Using VASP 6.6.1, the density of states near the Fermi level and volume per atom of the 13 crystals that contain palladium collected in this table were computed with PBEsol. Some of these crystals exist only on paper, and calculations of this kind cannot show whether all of them can be made.

```
crystal,structure,DOS within 0.2 eV of the Fermi level (states/eV per atom),volume per atom (Å³)
PdPt,Imm2,1.795,14.73
Fe2CuPd,P3m1,0.926,12.39
La2AlPd2,Fdd2,0.833,22.49
TiNi2PdGe4,Pm,0.646,14.83
LaPd2,P6/mmm,0.613,21.70
PdPt3Mo2,Pmm2,0.612,14.77
Ni3Pd3Sn2,Pmm2,0.552,14.20
In2Ni3Pd,I4mm,0.521,14.95
BaY2PdO5,Immm,0.480,14.26
TlPd6BBi,P-6,0.352,15.72
CuAuPd2Sn2,P-3m1,0.267,16.79
Pd3IrSi4,Pm,0.222,14.43
Co2PdPtO4,C2/m,0.192,10.08
```

Among these crystals, PdPt has the highest density of states near the Fermi level, 1.795 states/eV per atom, and Co2PdPtO4 the lowest density of states near the Fermi level, 0.192 states/eV per atom. Within this set, the volume per atom does not follow the density of states near the Fermi level in any obvious way. A similar density of states near the Fermi level does not guarantee a similar volume per atom: LaPd2 and PdPt3Mo2 have 0.613 states/eV per atom and 0.612 states/eV per atom, respectively, but 21.70 Å³ and 14.77 Å³.